The lattice parameter a, elastic constant C33 and c-axis thermal expansion coefficient at 300 K of 13 crystals of the WC type are given below. These values come from calculations with PET-OMAD-S in UPET.

```
crystal	a (Å)	C33 (GPa)	c-axis thermal expansion coefficient at 300 K (×10⁻⁶/K)
LiMg	3.1078	46.7	35
YTe	4.0538	140.7	13
LiPd	2.7417	145.7	9
LiPt	2.7162	177.9	9
MgPt	2.9740	201.8	13
CuPt	2.6903	327.7	13
VSe	3.2565	328.9	9
CuIr	2.6536	382.7	14
WSi	3.0779	410.5	-14
WN	2.8463	573.3	-2
NbC	3.0219	602.8	10
TaN	2.9255	703.1	4
MoC	2.8924	760.9	5
```

Look at the column for the lattice parameter a. Its largest entry, 4.0538 Å, is that of YTe. Its smallest entry, 2.6536 Å, is that of CuIr. Sorting by the elastic constant C33 does not put the lattice parameter a in any clear order. The two quantities appear unrelated here.